# Data set of point defects in crystals that contain arsenic: distance to the site's neighbours and change in volume per atom

The distance to the site's neighbours and change in volume per atom listed here for 9 point defects in crystals that contain arsenic are calculated values. We obtained them with SevenNet-l3i5+D3(BJ) in SevenNet.

| crystal | crystal structure | defect | mean distance to neighbours (Å) | change in volume (%) |
|---|---|---|---|---|
| In6SbAs5 | Pm | 16.7% Cd | 2.6342 | -0.984 |
| GaIn7Sb7As | Cm | Se-doped, cell of 32 atoms | 2.7940 | -0.777 |
| AlGaInAs3 | P3m1 | Cd-doped, cell of 24 atoms | 2.5808 | -0.518 |
| Cu6Hg3As4S12 | R3 | P-doped, cell of 25 atoms | 2.3228 | 0.093 |
| GaInAs2 | P3m1 | Ge-doped, cell of 36 atoms | 2.5171 | 0.163 |
| Ga4As2PN | I-4 | O-doped, cell of 32 atoms | 2.0440 | 0.575 |
| BaZnAsF | P4/nmm | 12.5% O | 2.5267 | 0.746 |
| Sb4AsPS4 | Cm | Te-doped, cell of 30 atoms | 2.9431 | 2.284 |
| Ga2AsP | R3m | Pb-doped, cell of 28 atoms | 2.6698 | 2.841 |

The largest distance to the site's neighbours here is that of Te-doped Sb4AsPS4, 2.9431 Å, and the smallest is that of O-doped Ga4As2PN, 2.0440 Å. In this table the distance to the site's neighbours and the change in volume per atom show no clear relation.